**Computed minimum direct gaps of crystals of three elements**

The values of minimum direct gaps in the table come from PBE+D3 calculations in VASP on 8 crystals of three elements. The structures come from a prior relaxation with PBE. The formula alone fixes the mean atomic mass, so the calculations do not affect it.

| crystal | minimum direct gap (eV) | mean atomic mass (u) |
|---|---|---|
| SiGeO4 (C2) | 4.4 | 27.45 |
| K3BrCl2 (Immm) | 4.6 | 44.68 |
| Na3Ag2Cl5 (C2/m) | 2.7 | 46.20 |
| Ge2Se3S (C2) | 1.9 | 69.04 |
| LiInSe2 (Pna2_1) | 1.6 | 69.93 |
| Hg4PbS5 (Imm2) | 0.8 | 116.99 |
| Cd6HgTe7 (R3m) | 0.2 | 126.30 |
| Cd3HgTe4 (Pm) | 0.2 | 131.03 |

The 3 crystals that contain mercury have a mean minimum direct gap of 0.4 eV, the others one of 3.0 eV. Crystals with a higher mean atomic mass mostly have a smaller minimum direct gap. One exception involves K3BrCl2 and SiGeO4. The mean atomic mass of K3BrCl2 is higher (44.68 u against 27.45 u), but its minimum direct gap is larger (4.6 eV against 4.4 eV).